Results for point defects in crystals that contain arsenic: substitution energy and distance to the site's neighbours

In the table below are the substitution energy and distance to the site's neighbours of 11 point defects in crystals that contain arsenic. These values were not taken from elsewhere but calculated by us with PET-MAD-S 1.6 in UPET 0.3.1.

```
crystal      crystal structure                                                               defect  substitution energy (eV)  mean distance to neighbours (Å)
In5As2P3                   R3m                                           Sb-doped, cell of 30 atoms                       0.6                             2.76
In8As5N3                 I-4m2                                            S-doped, cell of 32 atoms                      -1.3                             2.59
AlGa3SbAsP2               Aem2                                           Si-doped, cell of 32 atoms                       1.5                             2.35
GaInAsP                     Pm                                           Si-doped, cell of 24 atoms                       1.4                             2.48
Al2SbAs                  P-4m2                                            P-doped, cell of 32 atoms                      -0.1                             2.44
AlIn2As3                 I-4m2                                           Hg-doped, cell of 30 atoms                       1.6                             2.64
Mg2AsCl                   P3m1  S-doped, −1.2% biaxial strain in the (0001) plane, cell of 36 atoms                      -1.2                             2.65
Al3Ga4As7                   Cm                                           Ge-doped, cell of 28 atoms                       1.4                             2.47
La6Bi3SbAs2               C2/m                                            P-doped, cell of 36 atoms                      -0.7                             3.13
Al2BAs3                   P3m1                                           Se-doped, cell of 24 atoms                      -0.4                             2.17
SrAg4SbAs                  R3m                                           Ge-doped, cell of 28 atoms                       0.7                             2.70
```

The distance to the site's neighbours ranges from 2.17 Å for Se-doped Al2BAs3 up to 3.13 Å for P-doped La6Bi3SbAs2. Within this set, the substitution energy does not follow the distance to the site's neighbours in any recognisable way. The substitution energy of P-doped Al2SbAs and of Ge-doped Al3Ga4As7 differs clearly (-0.1 eV and 1.4 eV) even though their distance to the site's neighbours is nearly identical (2.44 Å and 2.47 Å). The 5 crystals that contain aluminium have a mean distance to the site's neighbours of 2.41 Å, against 2.72 Å for the remaining ones.

The defects are taken to be neutral, and the energies quoted assume that atoms are exchanged with the pure elements.